# Crystals that contain strontium: minimum direct gap, mean nearest-neighbour distance, formation energy and density

The minimum direct gap, mean nearest-neighbour distance, formation energy and density given here for 12 crystals that contain strontium are computed values. They come from PBE calculations carried out with GPAW.

| crystal | minimum direct gap (eV) | mean nearest-neighbour distance (Å) | formation energy (eV/atom) | density (g/cm³) |
|---|---|---|---|---|
| SrTi2SnO6 (P4mm) | 2.271 | 1.99 | -2.662 | 4.9 |
| BaSrZrSnO6 (I-4) | 3.870 | 2.22 | -2.751 | 6.1 |
| Sr2ZnP2 (Ibam) | 1.090 | 2.74 | -0.948 | 4.0 |
| KSr2AsCl2 (P-6m2) | 0.577 | 3.15 | -1.700 | 3.1 |
| K5Sr2As3 (I4/mmm) | 0.210 | 3.39 | -0.584 | 2.7 |
| BaSrHfTiO6 (Pmmm) | 2.439 | 2.18 | -3.180 | 6.7 |
| Sr2CaO3 (P-3m1) | 3.600 | 2.53 | -2.755 | 4.4 |
| SrI2 (Pnma) | 3.827 | 3.36 | -1.861 | 4.2 |
| K5Sr2Sb3 (I4/mmm) | 0.500 | 3.56 | -0.617 | 2.9 |
| SrTi2PbO6 (Pmm2) | 2.853 | 2.00 | -2.707 | 5.8 |
| SrMgF4 (Cmc2_1) | 6.759 | 2.08 | -3.693 | 3.7 |
| BaSrSnPbO6 (I-4) | 0.537 | 2.22 | -1.924 | 7.2 |

There is an inverse tendency between minimum direct gap and formation energy. Crystals with a larger minimum direct gap mostly show a lower formation energy. SrI2 and BaSrHfTiO6 run against this trend. SrI2 has the larger minimum direct gap (3.827 eV against 2.439 eV). Yet its formation energy is higher, at -1.861 eV/atom against -3.180 eV/atom.